Young's modulus, maximum zone-centre phonon frequency without LO shift and mean nearest-neighbour distance of crystals of space group Cm

The Young's modulus, maximum zone-centre phonon frequency without LO shift and mean nearest-neighbour distance were calculated for 14 crystals of space group Cm. The method is EAM. The program is LAMMPS 22 Jul 2025.

\begin{tabular}{lrrr}
\hline
crystal & Young's modulus (GPa) & max. phonon at Γ, no LO shift (cm⁻¹) & mean nearest-neighbour distance (Å) \\
\hline
Zr2Ti3 & 82.26 & 260 & 2.950 \\
Ta2W2Mo & 284.49 & 228 & 2.756 \\
TaW2Mo2 & 315.20 & 243 & 2.746 \\
TaAgW3 & 253.67 & 206 & 2.742 \\
Ta2WMo2 & 273.28 & 246 & 2.736 \\
TaW3Mo3 & 330.42 & 253 & 2.731 \\
NiCuAgPd & 99.46 & 235 & 2.655 \\
CoNiPd2 & 141.09 & 256 & 2.576 \\
Fe2CoNi & 124.60 & 295 & 2.510 \\
CoCu5Pt & 146.76 & 271 & 2.509 \\
FeCo2Pt & 122.63 & 288 & 2.500 \\
Co2Ni3Cu2 & 188.27 & 306 & 2.486 \\
Fe3Co2Ni2 & 135.15 & 298 & 2.448 \\
Fe2Co3Ni & 144.17 & 320 & 2.441 \\
\hline
\end{tabular}

The maximum zone-centre phonon frequency without LO shift and the mean nearest-neighbour distance tend to move in opposite directions. A higher maximum zone-centre phonon frequency without LO shift mostly goes with a smaller mean nearest-neighbour distance. Zr2Ti3 is an exception. Its maximum zone-centre phonon frequency without LO shift is higher than that of NiCuAgPd (260 cm⁻¹ against 235 cm⁻¹). But its mean nearest-neighbour distance is larger: 2.950 Å against 2.655 Å. The mean nearest-neighbour distance is largest for Zr2Ti3 (2.950 Å) and smallest for Fe2Co3Ni (2.441 Å).